**Crystals that contain arsenic and their calculated effective hole mass and band gap**

Calculated values of the effective hole mass and band gap for 13 crystals that contain arsenic are summarized below. The calculations used r2SCAN as implemented in VASP 6.6.1. All structures used here were relaxed beforehand with LDA. Only the mean atomic mass is not a computed quantity here, as it is determined by the formula.

| crystal | hole mass (mₑ) | mean atomic mass (u) | band gap (eV) |
|---|---|---|---|
| In4As3P (Pc) | 0.10 | 89.38 | 0.539 |
| In3As2P (Imm2) | 0.10 | 87.55 | 0.629 |
| In2AsP (P3m1) | 0.16 | 83.88 | 0.672 |
| AlGaSbAs (P3m1) | 0.19 | 73.35 | 0.831 |
| AlGa5AsP5 (Cm) | 0.25 | 50.45 | 0.849 |
| AlGa4In3As8 (Pm) | 0.13 | 78.11 | 0.849 |
| Ga2AsP (P3m1) | 0.24 | 61.34 | 1.130 |
| Al3Ga2In3As8 (Pm) | 0.17 | 72.76 | 1.277 |
| AlGaIn2As2P2 (Pmm2) | 0.20 | 67.27 | 1.394 |
| AlGa4As3P2 (R3m) | 0.20 | 59.26 | 1.479 |
| Al4GaIn3As8 (Amm2) | 0.19 | 70.09 | 1.490 |
| Ga5AsP4 (R3m) | 0.23 | 54.74 | 1.580 |
| WAs2O7 (P2_1/c) | 1.92 | 44.57 | 2.988 |

Of all entries, WAs2O7 shows the largest band gap and In4As3P the smallest, at 2.988 eV and 0.539 eV respectively. In general, the mean atomic mass is lower where the band gap is larger, with some exceptions. Al4GaIn3As8 runs against this trend. Its band gap is larger than that of AlGa5AsP5 (1.490 eV against 0.849 eV), yet its mean atomic mass is higher (70.09 u against 50.45 u).